### Distance to the site's neighbours and change in volume per atom of germanium-doped crystals

The table lists the distance to the site's neighbours and change in volume per atom of 9 germanium-doped crystals. All values were calculated with r2SCAN in the unnamed code.

| crystal | crystal structure | defect | mean distance to neighbours (Å) | change in volume (%) |
|---|---|---|---|---|
| ZnGaNO | Pca2_1 | Ge-doped, cell of 32 atoms | 1.86 | 0.9 |
| SiC | P6_3mc | Ge-doped, cell of 32 atoms | 1.95 | 0.9 |
| Ti8C5 | R-3m | Ge-doped, cell of 26 atoms | 2.34 | 4.4 |
| TiC | rock salt | Ge-doped, cell of 54 atoms | 2.36 | 2.3 |
| GaP | R-3m | Ge-doped, cell of 52 atoms | 2.41 | -0.1 |
| AlPd | P2_13 | Ge-doped, cell of 32 atoms | 2.61 | 0.2 |
| Cu2HgSiTe4 | I-42m | Ge-doped, cell of 40 atoms | 2.63 | 0.5 |
| InSb | wurtzite | Ge-doped, cell of 36 atoms | 2.64 | -1.3 |
| Al | fcc | Ge-doped, cell of 36 atoms | 2.84 | 0.3 |

A larger change in volume per atom usually goes with a smaller distance to the site's neighbours here. This is a tendency, not a strict rule. Ge-doped Ti8C5 has a larger change in volume per atom than Ge-doped ZnGaNO, at 4.4 % against 0.9 %. Yet its distance to the site's neighbours is larger, at 2.34 Å against 1.86 Å. The 3 crystals that contain carbon have a mean change in volume per atom of 2.5 %. The others have a mean of 0.1 %.